# Results for crystals of two elements, formation energy, density and volume per atom

Calculated formation energy, density and volume per atom are given for 20 crystals of two elements. The calculations were done with MACE-MPA-0 in MACE. The mean atomic mass is fixed by the formula. It is not obtained from the calculations.

| crystal | formation energy (eV/atom) | density (g/cm³) | mean atomic mass (u) | volume per atom (Å³) |
|---|---|---|---|---|
| Si9Pb (R3m) | 0.14 | 3.44 | 46 | 22.19 |
| Al5In (C2/m) | 0.11 | 3.82 | 42 | 18.09 |
| FeCo3 (P4/mmm) | 0.03 | 8.49 | 58 | 11.37 |
| Cu5Sn (R32) | 0.02 | 8.88 | 73 | 13.60 |
| GaSb (Pmmn) | 0.02 | 6.61 | 96 | 24.06 |
| InTl (Imma) | 0.01 | 9.03 | 160 | 29.35 |
| NiCu3 (Cmmm) | 0.01 | 8.85 | 62 | 11.70 |
| SiGe (Amm2) | 0.01 | 3.85 | 50 | 21.70 |
| Mg2Zn (P-6m2) | -0.01 | 3.13 | 38 | 20.18 |
| MoSi (Cmmm) | -0.07 | 7.23 | 62 | 14.24 |
| AlCu (CsCl type) | -0.15 | 5.68 | 45 | 13.23 |
| RhBi2 (P2_1/c) | -0.22 | 11.37 | 174 | 25.36 |
| HfSi (Cmmm) | -0.44 | 9.58 | 103 | 17.90 |
| RhSn (P2_13) | -0.48 | 10.57 | 111 | 17.41 |
| CO2 (P6_222) | -0.72 | 2.83 | 15 | 8.62 |
| YP2 (P6/mmm) | -0.72 | 4.50 | 50 | 18.57 |
| ZrTe (NiAs type) | -0.87 | 7.57 | 109 | 24.01 |
| VN (NiAs type) | -0.97 | 6.05 | 32 | 8.91 |
| GdCl3 (P6_3/m) | -2.40 | 4.31 | 66 | 25.38 |
| CeO2 (I4_1/amd) | -3.47 | 5.22 | 57 | 18.26 |

- Of all entries, the density of RhBi2 is highest (11.37 g/cm³). That of CO2 is lowest (2.83 g/cm³).
- On the whole, the mean atomic mass is higher in crystals whose density is higher. The trend is not without exceptions.
- VN is an exception. Its density is higher than that of SiGe (6.05 g/cm³ against 3.85 g/cm³). Yet its mean atomic mass, 32 u, is lower than that of SiGe, 50 u.
- In SiGe, the atoms are heavier on average than in VN. They also take up more room, with 21.70 Å³ per atom against 8.91 Å³. Because density is mean atomic mass divided by volume per atom, this larger volume makes SiGe the less dense of the two.
- The density is almost equal for Cu5Sn (8.88 g/cm³) and InTl (9.03 g/cm³). The mean atomic mass, however, is 73 u for Cu5Sn and 160 u for InTl.